The rows hold 16 crystals that contain silicon. Their band gaps are calculated values, obtained with mBJ in VASP 6.6.1. Before these calculations, each structure was relaxed with PBEsol. Mean atomic mass comes from the formula alone, not from the calculations.

```
crystal,structure,band gap (eV),mean atomic mass (u)
Si3SnO8,Cmmm,4.855,27.6
Hf3SiO8,Immm,4.669,57.6
Sc2SiGeO7,Cm,5.879,27.5
HfSiGeN4,Cm,1.528,47.9
Si3GeO8,P3,7.603,23.7
SiGeO4,I4_1md,4.785,27.5
Si2GeN4,Imma,3.280,26.4
Si3Ge2SnN8,Pm,3.612,32.9
MgSiO3,R-3,8.012,20.1
SrSi6N8,Imm2,4.451,24.5
Al2SiO5,Pnma,7.152,20.3
Si5Ge5SnC,Cm,0.678,52.9
Si3SnO8,R3m,5.555,27.6
ZrSiC2,P6_3mc,1.199,35.8
Si2SnPbO8,Imm2,2.468,42.5
SiGe3O8,R-3,3.227,31.2
```

Crystals with a higher mean atomic mass tend to have a smaller band gap. One exception is Hf3SiO8. Its mean atomic mass is higher than that of ZrSiC2, 57.6 u against 35.8 u. Yet its band gap is larger, 4.669 eV against 1.199 eV. MgSiO3 has the largest band gap in the table, 8.012 eV. Si5Ge5SnC has the smallest band gap, 0.678 eV. The 10 crystals that contain oxygen have a mean band gap of 5.420 eV. The others average 2.458 eV. A calculation like this says nothing about synthesis. Some of these crystals exist only on paper.